The table below lists the Fermi velocities of 9 crystals that contain copper, calculated with revPBE in SIESTA 5.4.2. Before these calculations, all structures had been relaxed with PBEsol. The column of mean atomic mass derives from the chemical formula rather than from the calculations.

| crystal | structure | mean atomic mass (u) | mean Fermi velocity (×10⁵ m/s) |
|---|---|---|---|
| NiCu | CsCl type | 61.1 | 2.2 |
| CoCu2 | CdI2 type | 62.0 | 4.0 |
| AlCuAg2 | P3m1 | 76.6 | 8.8 |
| NiCu | P4/mmm | 61.1 | 2.8 |
| CoCu2 | I4/mmm | 62.0 | 3.8 |
| Ni3Cu | I4/mmm | 59.9 | 2.2 |
| Cu2NCl | C2 | 44.1 | 2.2 |
| NiCu | Cmmm | 61.1 | 3.3 |
| NiCu | R-3m | 61.1 | 3.6 |

A mean Fermi velocity of 2.8 ×10⁵ m/s holds for the 5 crystals that contain nickel, against 4.7 ×10⁵ m/s for all others. On the whole, the Fermi velocity follows the mean atomic mass, with a higher mean atomic mass usually accompanied by a higher Fermi velocity.